The bulk modulus, Poisson's ratio and minimum optical phonon frequency below were calculated for 7 crystals of space group Pmmn with PET-MAD-S 1.6, using UPET 0.3.1.

```
crystal  bulk modulus (GPa)  Poisson's ratio  min. optical phonon at Γ (cm⁻¹)
ScTiN2                237.9             0.21                              214
HfTiC2                223.5             0.19                              129
ScInN2                192.3             0.25                              121
CaCdF4                 97.3             0.35                               95
Cu2AgSn                99.8             0.37                               71
TiV                   115.2             0.33                               69
Au3Pb                  66.7             0.41                               17
```

ScTiN2 tops the table in bulk modulus with 237.9 GPa, while Au3Pb is at the bottom with 66.7 GPa. In most cases, a crystal with a higher bulk modulus has a lower Poisson's ratio.

Compare ScTiN2 and HfTiC2: the bulk modulus of ScTiN2 is higher (237.9 GPa against 223.5 GPa), but its Poisson's ratio is higher (0.21 against 0.19). The 3 crystals that contain titanium have a mean bulk modulus of 192.2 GPa, the others one of 114.0 GPa.